For 11 crystals of space group Pmmn, the volume per atom and density were calculated with PBE using the unnamed code, and the results are collected in the table below. Whereas the other quantities were calculated, the mean atomic mass is fixed by the chemical formula.

| crystal | volume per atom (Å³) | density (g/cm³) | mean atomic mass (u) |
|---|---|---|---|
| Be | 7.9 | 1.9 | 9.01 |
| Cd3C | 19.2 | 7.5 | 87.31 |
| SnO | 19.0 | 5.9 | 67.35 |
| NiSi | 11.7 | 6.1 | 43.39 |
| ZnSe3 | 32.8 | 3.8 | 75.57 |
| InSb | 28.7 | 6.8 | 118.29 |
| Li2H | 11.8 | 0.7 | 4.96 |
| SiF | 21.9 | 1.8 | 23.54 |
| SnBi2O5 | 15.2 | 8.4 | 77.08 |
| B | 9.1 | 2.0 | 10.81 |
| Sr2Br | 42.4 | 3.3 | 85.05 |

In most cases, a higher mean atomic mass is accompanied by a larger volume per atom. Cd3C departs from this tendency: its mean atomic mass is higher than that of ZnSe3 (87.31 u against 75.57 u), yet its volume per atom is smaller (19.2 Å³ against 32.8 Å³). Another case of this kind concerns SnBi2O5 and SiF. Of the two, SnBi2O5 has the higher mean atomic mass, 77.08 u as opposed to 23.54 u, whereas its volume per atom is smaller: 15.2 Å³ against 21.9 Å³ for SiF. A similar mean atomic mass, 75.57 u for ZnSe3 and 77.08 u for SnBi2O5, does not imply a similar volume per atom: the values are 32.8 Å³ and 15.2 Å³. The volume per atom ranges from 7.9 Å³ for Be to 42.4 Å³ for Sr2Br. The densities obtained here are likely to be slightly too low, since PBE usually gives volumes slightly larger than measured.